# Density and lattice parameter a of crystals of space group Cmcm that contain silicon

Here are 10 crystals of space group Cmcm that contain silicon. Their density and lattice parameter a were calculated with PBEsol in SIESTA. Mean atomic mass comes straight from the formula, not from the calculations.

```
crystal	density (g/cm³)	mean atomic mass (u)	a (Å)
Si	2.1	28.1	3.8399
NbSi	6.6	60.5	3.4843
CaSi	2.5	34.1	4.4722
HfSi	10.3	103.3	3.6758
Co2NiSi6	5.0	38.3	5.3414
ZrSi	5.7	59.7	3.7413
TiSi2	4.1	34.7	3.5304
Hf3Ni2Si3	10.2	92.1	3.8165
BaSi	4.5	82.7	4.9554
TiSi	4.3	38.0	3.4861
```

Co2NiSi6 tops the table in lattice parameter a with 5.3414 Å, while NbSi sits at the bottom with 3.4843 Å. In this set, the density shows no clear trend with the lattice parameter a. In the series TiSi 3.4861 Å, ZrSi 3.7413 Å, HfSi 3.6758 Å, the lattice parameter a neither rises nor falls all the way.